### Point defects in crystals that contain molybdenum: calculated distance to the site's neighbours and maximum gap near the Fermi level

We compute the distance to the site's neighbours and maximum gap near the Fermi level of 10 point defects in crystals that contain molybdenum with PBEsol, using VASP 6.6.1, and collect the results in the table below.

```
crystal	crystal structure	defect	mean distance to neighbours (Å)	max. gap near the Fermi level (eV)
K3Mo2IO7	P6_3/mmc	V-doped, cell of 26 atoms	1.72	2.96
MgZnMo2O8	P2	V-doped, cell of 24 atoms	1.78	2.21
CaMoO4	I4_1/a	12.5% N	1.83	2.09
WMoO6	Cmcm	V-doped, cell of 32 atoms	1.83	0.29
MnMoB2O6	R-3	Cr-doped, cell of 40 atoms	1.99	0.23
MgMoO4	P2/c	6.25% P	2.17	1.11
MoSe2	–	25% Nb, sheet	2.56	1.47
WMoS4	–	25% Bi, sheet	2.69	0.53
MoS2	–	7.14% Sb, sheet	2.79	1.56
K2MoO4	C2/m	Rb-doped, cell of 28 atoms	2.88	4.31
```

With 4.31 eV, Rb-doped K2MoO4 reaches the largest maximum gap near the Fermi level of the set. Cr-doped MnMoB2O6 marks the other end with 0.23 eV. The entries do not reveal a consistent dependence of the distance to the site's neighbours on the maximum gap near the Fermi level.